**Density of states near the Fermi level, change in volume per atom and distance to the site's neighbours of point defects in crystals that contain tantalum**

We calculated the density of states near the Fermi level, change in volume per atom and distance to the site's neighbours of 10 point defects in crystals that contain tantalum with PBE in VASP 6.6.1. The results are collected in the table below.

\begin{tabular}{lrrrrr}
\hline
crystal & crystal structure & defect & DOS within 0.4 eV of the Fermi level (states/eV per atom) & change in volume (\%) & mean distance to neighbours (Å) \\
\hline
TaMo2C3 & P-6m2 & 16.7\% S & 0.2 & 5.52 & 2.50 \\
Sr2TiTaO6 & P4/mmm & 12.5\% Bi & 0.3 & 0.70 & 2.84 \\
ZrTaB2 & R-3m & 7.14\% Cl & 0.3 & 1.79 & 2.51 \\
TaNbC2 & R-3m & Sc-doped, cell of 28 atoms & 0.3 & 0.38 & 2.27 \\
TaSiC2 & P6\_3mc & Al-doped, cell of 32 atoms & 0.3 & 0.86 & 2.04 \\
Ta3NbC4 & Cmmm & Cl-doped, cell of 32 atoms & 0.4 & 3.32 & 2.53 \\
TaNbN2 & Pmc2\_1 & 25\% Ti & 0.4 & -0.44 & 2.07 \\
TiTaW2Si4 & Pmm2 & 25\% Zn & 0.6 & 0.69 & 2.83 \\
TaMo & Cmmm & 6.25\% Mn & 0.7 & -0.84 & 2.76 \\
TaAl2Ni & I-4m2 & Co-doped, cell of 36 atoms & 0.8 & -0.19 & 2.75 \\
\hline
\end{tabular}

TaMo2C3 with 16.7% S has the largest change in volume per atom, 5.52 %. TaMo with 6.25% Mn has the smallest, −0.84 %. As a rule of thumb for this table, the larger the change in volume per atom, the lower the density of states near the Fermi level. Not every pair of crystals follows it. The tendency does not hold for Cl-doped Ta3NbC4 and Sr2TiTaO6 with 12.5% Bi. For Cl-doped Ta3NbC4, the change in volume per atom is 3.32 % and the density of states near the Fermi level is 0.4 states/eV per atom. For Sr2TiTaO6 with 12.5% Bi, they are 0.70 % and 0.3 states/eV per atom. So Cl-doped Ta3NbC4 has the larger change in volume per atom but the higher density of states near the Fermi level. For Sr2TiTaO6 with 12.5% Bi and TiTaW2Si4 with 25% Zn, the change in volume per atom is 0.70 % and 0.69 %, respectively, which is nearly the same. The density of states near the Fermi level is 0.3 states/eV per atom and 0.6 states/eV per atom, which is clearly different.